# Crystals of space group P-6m2: density of states near the Fermi level, mean nearest-neighbour distance and density

The following table gives the density of states near the Fermi level, mean nearest-neighbour distance and density for 11 crystals of space group P-6m2. Every entry is the result of an r2SCAN+rVV10 calculation performed with VASP.

| crystal | DOS within 0.2 eV of the Fermi level (states/eV per atom) | mean nearest-neighbour distance (Å) | density (g/cm³) |
|---|---|---|---|
| SiSn2C | 0.36 | 2.32 | 4.6 |
| VMoP2Br2 | 1.01 | 2.48 | 4.7 |
| CdSnTe2 | 0.23 | 2.86 | 5.0 |
| VSnSe2S2 | 0.64 | 2.56 | 5.2 |
| GeSn2C | 0.59 | 2.49 | 6.5 |
| CdSnO2 | 0.21 | 2.11 | 6.5 |
| NbMoSe4 | 0.44 | 2.57 | 6.5 |
| CaZnGeBi2 | 0.39 | 2.80 | 6.6 |
| LuIn2Bi2As | 0.04 | 2.77 | 6.8 |
| TaMoTe4 | 0.48 | 2.76 | 8.2 |
| TaWSe4 | 0.40 | 2.56 | 8.8 |

I can see no clear relation between density of states near the Fermi level and mean nearest-neighbour distance in this table.